Each row is one of 8 crystals that contain germanium, with its calculated band gap and formation energy. The method was SOGGA11, and the program was VASP.

```
crystal           band gap (eV)  formation energy (eV/atom)
ZnGeAs2 (I-42d)             0.5                       −0.08
V2GeC (P6_3/mmc)            0.0                       −0.68
Be2GeSnP4 (I-4)             0.7                       −0.34
Mg2GeSnP4 (I-4)             1.0                       −0.35
Zn2GeSnAs4 (I-4)            0.3                       −0.10
Co2SiGe3 (Pn-3m)            0.0                       −0.26
Co2Si3Ge (Pn-3m)            0.0                       −0.33
Cu2GeSnP4 (I-4)             0.0                       −0.04
```

Here the band gap of a crystal does not help to predict its formation energy.